Let's look at 11 crystals of space group P-43m that contain selenium. We use UPET with PET-OMAD-S to calculate their lattice parameter a and density, and the table sums them up.

```json
[
  {"crystal": "Rb4TiSe4", "a (Å)": 6.8279, "density (g/cm³)": 3.681},
  {"crystal": "Hg4Te3Se", "a (Å)": 6.4261, "density (g/cm³)": 7.910},
  {"crystal": "K4TiSe4", "a (Å)": 6.5973, "density (g/cm³)": 3.008},
  {"crystal": "Cs4TiSe4", "a (Å)": 7.0655, "density (g/cm³)": 4.215},
  {"crystal": "CsK3Na4Se4", "a (Å)": 7.3727, "density (g/cm³)": 2.727},
  {"crystal": "Cu3SbSe4", "a (Å)": 5.4295, "density (g/cm³)": 6.518},
  {"crystal": "Mg4Te3Se", "a (Å)": 6.3090, "density (g/cm³)": 3.696},
  {"crystal": "Na2Cd3Se4", "a (Å)": 6.2986, "density (g/cm³)": 4.646},
  {"crystal": "Zn4SeO3", "a (Å)": 4.8139, "density (g/cm³)": 5.783},
  {"crystal": "Cs3KNa4Se4", "a (Å)": 7.6218, "density (g/cm³)": 3.171},
  {"crystal": "Zr3HfSe8", "a (Å)": 6.5386, "density (g/cm³)": 6.439}
]
```

The table shows a clear tendency. Crystals whose lattice parameter a is larger mostly have a density that is lower. One exception shows up with Hg4Te3Se and Zn4SeO3: Hg4Te3Se has the larger lattice parameter a (6.4261 Å against 4.8139 Å), and still its density is higher, 7.910 g/cm³ against 5.783 g/cm³. We get a mean lattice parameter a of 7.3533 Å for the 3 crystals that contain caesium and 6.1551 Å for all the others.